Below: surface energy, work function and density of states near the Fermi level for 9 films with (110) faces, as calculated with vdW-DF-cx in SIESTA.

```
crystal	crystal structure	film	surface energy (J/m²)	work function (eV)	DOS within 0.2 eV of the Fermi level (states/eV per atom)
Co3Ni(110)	P4/mmm	6.9 Å	3.31	4.4	1.260
PtRu(110)	P4/mmm	9.5 Å	3.08	5.2	1.424
V2MnCo(110)	P4/mmm	4.0 Å	3.02	4.3	0.951
HfRu(110)	CsCl type	11.3 Å	2.82	4.1	0.597
NiPt(110)	P4/mmm	13.3 Å	2.80	5.1	1.617
MnNi(110)	CsCl type	6.2 Å	2.51	4.4	0.798
Al(110)	fcc	14.2 Å	1.28	3.9	0.430
YBi(110)	rock salt	8.8 Å	1.18	3.6	0.296
GaBi(110)	zinc blende	6.7 Å	0.49	4.1	0.131
```

Of the crystals in the table, NiPt(110) had the highest density of states near the Fermi level (1.617 states/eV per atom) and GaBi(110) the lowest density of states near the Fermi level (0.131 states/eV per atom). In most cases, a crystal with a larger work function also showed a higher density of states near the Fermi level. One case ran the other way: GaBi(110), with the larger work function (4.1 eV against 3.9 eV for Al(110)), had a density of states near the Fermi level of 0.131 states/eV per atom, lower than the 0.430 states/eV per atom of Al(110).